# Survey of lattice thermal conductivity at 300 K, volume per atom and density across crystals that contain indium

Listed below are 18 crystals that contain indium together with their lattice thermal conductivity at 300 K, volume per atom and density, each obtained from an r2SCAN calculation in the unnamed plane-wave code.

```
crystal        structure  lattice thermal conductivity at 300 K (W/(m K))  volume per atom (Å³)  density (g/cm³)
InAgHg2Te4         I-42m                                              1.0                  34.8              6.8
In2BiAs            I-42d                                              5.3                  33.1              6.4
Al2In3Sb5          I-4m2                                             11.5                  32.8              5.1
AlGaInSb3           Imm2                                             16.5                  31.1              5.1
AlGa2InSb4          P3m1                                             16.0                  30.5              5.2
Ga7InSb8           F-43m                                             21.1                  29.6              5.5
GaIn2SbAs2         I-4m2                                             10.0                  28.6              5.5
InCd2AgSe4         I-42m                                              2.2                  28.5              5.6
Al2In2BiAs3         Amm2                                             11.0                  27.7              5.4
In2AsP             I-42d                                             39.5                  27.1              5.1
InP          zinc blende                                             77.5                  25.8              4.7
AlGaIn2As4           R3m                                             19.2                  25.6              5.1
Al2GaInP4          P-4m2                                             33.1                  21.7              3.5
Al5InP6             C222                                             33.2                  21.3              2.8
Al2Ga2InN5          Imm2                                             79.4                  11.7              5.4
Al3InN4             Pmm2                                             84.6                  11.5              4.5
Al5InN6             P3m1                                            106.1                  11.2              4.1
GaInO3               R32                                              9.0                  11.1              6.9
```

There is a general tendency for the lattice thermal conductivity at 300 K to be lower where the density is higher, although the pattern is not strict. An exception is Ga7InSb8 compared with Al2In3Sb5: although the density of Ga7InSb8 is higher (5.5 g/cm³ against 5.1 g/cm³), its lattice thermal conductivity at 300 K is higher (21.1 W/(m K) against 11.5 W/(m K)). Another exception is found in Al2Ga2InN5 and AlGaInSb3. Although Al2Ga2InN5 has the higher density, at 5.4 g/cm³ compared with 5.1 g/cm³, its lattice thermal conductivity at 300 K is higher, being 79.4 W/(m K) against 16.5 W/(m K) for AlGaInSb3. The 3 crystals that contain nitrogen have a mean lattice thermal conductivity at 300 K of 90.0 W/(m K), against 20.4 W/(m K) for the rest. Of the crystals listed, Al5InN6 has the highest lattice thermal conductivity at 300 K, at 106.1 W/(m K), and InAgHg2Te4 the lowest lattice thermal conductivity at 300 K, at 1.0 W/(m K).